# How films that contain lanthanum compare in work function and density of states near the Fermi level

Calculations with r2SCAN in VASP supply the work function and density of states near the Fermi level of 13 films that contain lanthanum, which the following table sets side by side. All calculations start from crystal structures that PBEsol has already relaxed.

| crystal | crystal structure | film | work function (eV) | DOS within 0.2 eV of the Fermi level (states/eV per atom) |
|---|---|---|---|---|
| La3ZrSi4(001) | – | 12 Å, Zr at the surface | 3.909 | 0.915 |
| La2ZnAu3(110) | – | 8 Å, Zn at the surface | 3.216 | 0.712 |
| LaCo2B2(100) | I4/mmm | 7.1 Å | 3.817 | 0.669 |
| LaAl3Cu(100) | I4mm | 6.4 Å | 3.844 | 0.587 |
| LaMn2Si2(101) | I4/mmm | 7.4 Å | 4.359 | 0.538 |
| LaTe(001) | rock salt | 6.4 Å | 3.038 | 0.464 |
| LaCu2Si2(100) | I4/mmm | 8.2 Å | 3.886 | 0.444 |
| LaGaSb2(110) | C222_1 | 12.8 Å | 4.438 | 0.371 |
| LaAl2Ge2(11-20) | P-3m1 | 6.4 Å | 3.618 | 0.328 |
| LaC2(001) | – | 13 Å, C at the surface | 3.863 | 0.317 |
| LaRh2B2C(100) | I4/mmm | 7.7 Å | 3.908 | 0.306 |
| LaSb(110) | rock salt | 11.4 Å | 3.575 | 0.305 |
| La2CuO4(100) | I4/mmm | 9.9 Å | 4.220 | 0.121 |

- The largest work function belongs to LaGaSb2(110) (4.438 eV) and the smallest to LaTe(001) (3.038 eV).
- We find no obvious pattern linking the work function to the density of states near the Fermi level across the table.
- Similar work functions do not guarantee similar densities of states near the Fermi level. LaCo2B2(100) has 3.817 eV and 0.669 states/eV per atom, while LaC2(001) has 3.863 eV and 0.317 states/eV per atom.